The bulk moduli of crystals of space group Cmcm

For 9 crystals of space group Cmcm we compute the bulk moduli with LDA, using the unnamed code, and collect the results in the table below. Unlike the other columns, the mean atomic mass requires no calculation, since the formula determines it.

```
crystal  bulk modulus (GPa)  mean atomic mass (u)
LaRh                     91                 120.9
Ga                       58                  69.7
SnSe                     46                  98.8
GeS                      48                  52.3
HfNi                    176                 118.6
TlBr                     27                 142.1
WB                      374                  97.3
HfPt                    199                 186.8
PbS                      46                 119.6
```

Among these crystals, WB has the highest bulk modulus, 374 GPa, and TlBr the lowest, 27 GPa. In this table the bulk modulus and the mean atomic mass show no clear relation.